## Computed band gaps for crystals that contain gallium

Calculated values of the band gaps for 8 crystals that contain gallium are summarized below. The calculations used r2SCAN as implemented in VASP. The calculations start from structures that had been relaxed with r2SCAN+D3(BJ). The column for the mean atomic mass is derived from the formula rather than from the calculations.

| crystal | mean atomic mass (u) | band gap (eV) |
|---|---|---|
| Li4Ga4Se7S (P3m1) | 55.72 | 0.00 |
| GaBi5Te5Se4 (P3m1) | 137.90 | 0.29 |
| K4Ga4Se7S (P3m1) | 63.76 | 0.00 |
| Ga2PN (P3m1) | 46.11 | 0.00 |
| GaCuBr4 (P2/m) | 75.48 | 0.52 |
| Na4Ga4Se7S (P3m1) | 59.73 | 0.00 |
| Ga4TeSe3 (Cm) | 80.43 | 1.13 |
| Ga4Tl4Se7S (P3m1) | 105.08 | 0.34 |

The 4 crystals that contain sulfur have a mean band gap of 0.09 eV, the others one of 0.48 eV. In general, the mean atomic mass is higher where the band gap is larger, with some exceptions. An example that departs from the trend is GaCuBr4. Its band gap of 0.52 eV lies above the 0.29 eV of GaBi5Te5Se4, yet its mean atomic mass is lower: 75.48 u against 137.90 u.